## Formation energy, band gap and volume per atom for a set of crystals of space group I-4m2

Here we give the formation energy, band gap and volume per atom of 12 crystals of space group I-4m2. The values come from WC calculations in GPAW 26.7.0.

```json
[
  {"crystal": "In3Sb2As", "formation energy (eV/atom)": -0.1026, "band gap (eV)": 0.00, "volume per atom (Å³)": 32.234},
  {"crystal": "Cd2HgTe2Se", "formation energy (eV/atom)": -0.3493, "band gap (eV)": 0.00, "volume per atom (Å³)": 32.112},
  {"crystal": "Mg2HgTe2Se", "formation energy (eV/atom)": -0.7143, "band gap (eV)": 0.78, "volume per atom (Å³)": 31.153},
  {"crystal": "In3Sb2P", "formation energy (eV/atom)": -0.0867, "band gap (eV)": 0.00, "volume per atom (Å³)": 31.066},
  {"crystal": "In2AgAsSe2", "formation energy (eV/atom)": -0.3021, "band gap (eV)": 0.00, "volume per atom (Å³)": 27.590},
  {"crystal": "In3AsP2", "formation energy (eV/atom)": -0.2091, "band gap (eV)": 0.21, "volume per atom (Å³)": 26.183},
  {"crystal": "Al3SbP2", "formation energy (eV/atom)": -0.3951, "band gap (eV)": 0.93, "volume per atom (Å³)": 23.077},
  {"crystal": "Al3AsP2", "formation energy (eV/atom)": -0.5506, "band gap (eV)": 1.36, "volume per atom (Å³)": 21.273},
  {"crystal": "CeGa3Pt", "formation energy (eV/atom)": -0.6844, "band gap (eV)": 0.00, "volume per atom (Å³)": 18.572},
  {"crystal": "Al3P2N", "formation energy (eV/atom)": -0.6678, "band gap (eV)": 0.82, "volume per atom (Å³)": 16.493},
  {"crystal": "SrCu4PbO4", "formation energy (eV/atom)": -0.9984, "band gap (eV)": 1.34, "volume per atom (Å³)": 14.504},
  {"crystal": "LuTaO4", "formation energy (eV/atom)": -3.2114, "band gap (eV)": 2.54, "volume per atom (Å³)": 14.212}
]
```

- The band gap averages 0.05 eV over the 4 crystals that contain indium. Over the other crystals it averages 0.97 eV.
- As a rule, the band gap is smaller where the volume per atom is larger. The rule does not always hold.
- Compare Mg2HgTe2Se and CeGa3Pt: volume per atom 31.153 Å³ and 18.572 Å³, band gap 0.78 eV and 0.00 eV. Here the crystal with the larger volume per atom has the larger band gap, against the trend.
- Compare Al3AsP2 with Al3P2N as well. Their volumes per atom are 21.273 Å³ and 16.493 Å³, so the volume per atom of Al3AsP2 is larger. Their band gaps are 1.36 eV and 0.82 eV. The band gap of Al3AsP2 is thus larger, which again goes against the trend.